Computed lattice parameter c and volume per atom for crystals of space group P-4 that contain oxygen

For 8 crystals of space group P-4 that contain oxygen we calculated the lattice parameter c and volume per atom with MACE-MPA-0, using MACE 0.3.16. The results are collected in the table below. The mean atomic mass given in the table is derived from the composition alone and is not a result of the calculations.

\begin{tabular}{lrrr}
\hline
crystal & c (Å) & mean atomic mass (u) & volume per atom (Å³) \\
\hline
SrCa3Ti2Pb2O12 & 8.22 & 45.50 & 13.184 \\
Si3GeO8 & 7.47 & 23.74 & 15.948 \\
HfSi3O8 & 7.89 & 32.56 & 17.903 \\
ScGaN2O8 & 6.83 & 22.56 & 12.623 \\
La2Y2Sc3AlO12 & 7.97 & 40.47 & 12.453 \\
TiSi3O8 & 7.71 & 21.68 & 17.282 \\
SrCa3Hf2Sn2O12 & 8.21 & 49.71 & 13.266 \\
Ba2Ca2Hf3TiO12 & 8.27 & 56.51 & 13.585 \\
\hline
\end{tabular}

- In general, the lattice parameter c tends to be larger where the mean atomic mass is higher.
- This tendency is not without exceptions. Si3GeO8 has a higher mean atomic mass than TiSi3O8 (23.74 u against 21.68 u), yet its lattice parameter c is smaller (7.47 Å against 7.71 Å).
- At 8.27 Å, the lattice parameter c of Ba2Ca2Hf3TiO12 is the largest in the set. The smallest value, 6.83 Å, belongs to ScGaN2O8.
- Averaged over the 3 crystals that contain calcium, the lattice parameter c is 8.23 Å. For the other crystals the mean is 7.57 Å.